# Longitudinal speed of sound and volume per atom of crystals that contain yttrium

For this table we took 15 crystals that contain yttrium and ran MACE-MPA-0 calculations in MACE to get their longitudinal speed of sound and volume per atom. The mean atomic mass in the table was not a calculated result. It followed directly from the formula.

| crystal | structure | longitudinal speed of sound (km/s) | volume per atom (Å³) | mean atomic mass (u) |
|---|---|---|---|---|
| Y2ScAu3O6 | C2/m | 4.6 | 16.16 | 75.8 |
| Y2ScAg3O6 | C2/m | 5.1 | 16.16 | 53.5 |
| Y4P2S3 | P-6m2 | 5.2 | 25.00 | 57.1 |
| LiYSO | P3m1 | 5.8 | 18.12 | 36.0 |
| Y2ScCu3O6 | C2/m | 6.0 | 14.94 | 42.5 |
| YSc2Cu3O6 | C2/m | 6.2 | 14.00 | 38.8 |
| YP | rock salt | 6.4 | 22.78 | 59.9 |
| LuY2N3 | P-3m1 | 6.5 | 14.38 | 65.8 |
| Y2AlGa2N5 | R-3m | 6.6 | 11.37 | 41.4 |
| LuYScAlO6 | R3 | 6.7 | 12.11 | 43.2 |
| LuYSi2O7 | C2/c | 6.8 | 13.08 | 39.3 |
| Y3AlO6 | R3 | 7.0 | 13.01 | 39.0 |
| YGaO3 | cubic perovskite | 7.2 | 11.34 | 41.3 |
| LuY3Si6N8O6 | Cm | 7.8 | 11.88 | 34.1 |
| KYTi2O6 | P4/mmm | 8.4 | 11.84 | 32.0 |

The highest longitudinal speed of sound in the table belonged to KYTi2O6 (8.4 km/s), and the lowest longitudinal speed of sound belonged to Y2ScAu3O6 (4.6 km/s). Crystals whose longitudinal speed of sound was higher usually had a volume per atom that was smaller, with some exceptions. Y3AlO6 and Y2AlGa2N5 were among the cases that broke the trend. With 7.0 km/s, Y3AlO6 had a longitudinal speed of sound that was higher than the 6.6 km/s of Y2AlGa2N5, and still its volume per atom of 13.01 Å³ was larger than the 11.37 Å³ of Y2AlGa2N5. Another case like that was YP versus Y2ScAu3O6. The longitudinal speed of sound of YP came out at 6.4 km/s and that of Y2ScAu3O6 at 4.6 km/s, so YP was ahead there, but the volume per atom of YP was larger at 22.78 Å³, compared with 16.16 Å³ for Y2ScAu3O6. We grouped together the 5 crystals that contain scandium. Their longitudinal speed of sound averaged 5.7 km/s, while the other crystals averaged 6.8 km/s.